Table of maximum shift of a host atom, outward shift of the neighbours and defect formation energy for point defects in crystals that contain vanadium

For 8 point defects in crystals that contain vanadium, the maximum shift of a host atom, outward shift of the neighbours and defect formation energy were calculated with MACE-MPA-0, using MACE. The results are given in the table below.

<table>
<tr><th>crystal</th><th>crystal structure</th><th>defect</th><th>max. shift of a host atom (Å)</th><th>mean outward shift of neighbours (Å)</th><th>defect formation energy (eV)</th></tr>
<tr><td>VNiSi</td><td>half-Heusler</td><td>V vacancy, cell of 23 atoms</td><td>0.06</td><td>0.063</td><td>1.18</td></tr>
<tr><td>HfV2</td><td>cubic Laves</td><td>V-on-Hf antisite, cell of 24 atoms</td><td>0.09</td><td>-0.076</td><td>0.26</td></tr>
<tr><td>V2CoNiSi2</td><td>R3m</td><td>V-on-Si antisite (next to 1 Co and 3 Ni), cell of 24 atoms</td><td>0.04</td><td>0.038</td><td>2.98</td></tr>
<tr><td>TaV2</td><td>cubic Laves</td><td>V vacancy, cell of 23 atoms</td><td>0.07</td><td>-0.057</td><td>2.84</td></tr>
<tr><td>NbVN2</td><td>Pmm2</td><td>Nb-on-V antisite, cell of 32 atoms</td><td>0.06</td><td>0.056</td><td>-0.33</td></tr>
<tr><td>Ti3V2Si3</td><td>P6_3/mcm</td><td>Ti-on-V antisite, cell of 32 atoms</td><td>0.04</td><td>0.031</td><td>-0.11</td></tr>
<tr><td>VAlHN2</td><td>P-6m2</td><td>V-on-Al antisite, +2% biaxial strain in the (0001) plane, cell of 35 atoms</td><td>0.17</td><td>0.009</td><td>-0.25</td></tr>
<tr><td>NbVGa6</td><td>C2/m</td><td>Ga vacancy (next to 8 Ga, 3 Nb and 1 V), cell of 23 atoms</td><td>0.29</td><td>-0.100</td><td>0.95</td></tr>
</table>

Averaged over the 3 crystals that contain silicon, the maximum shift of a host atom is 0.05 Å. For the remaining crystals the mean is 0.14 Å. On the whole, a larger maximum shift of a host atom goes together with a smaller outward shift of the neighbours in this table. The tendency does not hold for every pair. For the V vacancy in VNiSi, the maximum shift of a host atom is larger than for the V-on-Si antisite in V2CoNiSi2 (0.06 Å and 0.04 Å), but the outward shift of the neighbours is larger (0.063 Å and 0.038 Å).